Results for vanadium-doped crystals: change in volume per atom and distance to the site's neighbours

The table below lists the change in volume per atom and distance to the site's neighbours of 20 vanadium-doped crystals. I calculated all values with SevenNet-l3i5 in SevenNet.

```
crystal     crystal structure                                                               defect  change in volume (%)  mean distance to neighbours (Å)
Na2WO4                 spinel                                            V-doped, cell of 28 atoms                 -1.06                             1.75
WMoO6                    P4mm                                            V-doped, cell of 32 atoms                 -0.37                             1.85
SnSe2O6                  Pa-3                                            V-doped, cell of 36 atoms                 -3.14                             1.96
Ti3MnO8                P6_3mc                                            V-doped, cell of 24 atoms                  0.13                             1.98
Ta2Nb2C3                  R3m                                            V-doped, cell of 28 atoms                 -0.74                             2.06
Ti2SnC               P6_3/mmc  V-doped, +1.6% biaxial strain in the (0001) plane, cell of 32 atoms                 -0.58                             2.09
ZrHfTiN3                 P3m1    V-doped, +3% biaxial strain in the (0001) plane, cell of 24 atoms                 -0.45                             2.16
Zr3Hf2NbN6               P3m1                                            V-doped, cell of 48 atoms                 -0.72                             2.16
WN                    WC type                                            V-doped, cell of 36 atoms                 -0.34                             2.19
HfTaNbC3                 P3m1                                            V-doped, cell of 24 atoms                 -1.33                             2.20
Mn3Fe3Co2               P-4m2                                            V-doped, cell of 32 atoms                  0.70                             2.49
CrSi2                  I4/mmm                                            V-doped, cell of 27 atoms                  0.73                             2.52
Cu                        fcc                                            V-doped, cell of 27 atoms                  1.73                             2.59
WMoSi4               I4_1/amd                                            V-doped, cell of 24 atoms                 -0.77                             2.60
W                         bcc                                            V-doped, cell of 32 atoms                 -0.47                             2.72
Ta2NbGe6                 C222                                            V-doped, cell of 36 atoms                 -0.52                             2.79
TiNbAl6                  Cmmm                                            V-doped, cell of 32 atoms                 -1.14                             2.79
Ta15W                   Pm-3m                                            V-doped, cell of 32 atoms                 -0.73                             2.81
TiCr2             cubic Laves                                            V-doped, cell of 24 atoms                 -1.06                             2.85
In                     I4/mmm                                            V-doped, cell of 32 atoms                 -2.48                             3.15
```

The change in volume per atom is largest for V-doped Cu, with 1.73 %, and smallest for V-doped SnSe2O6, with -3.14 %. No clear tendency links the distance to the site's neighbours to the change in volume per atom among these crystals. Although V-doped Zr3Hf2NbN6 and V-doped Ta15W have nearly equal changes in volume per atom, -0.72 % and -0.73 %, their distances to the site's neighbours of 2.16 Å and 2.81 Å are clearly different.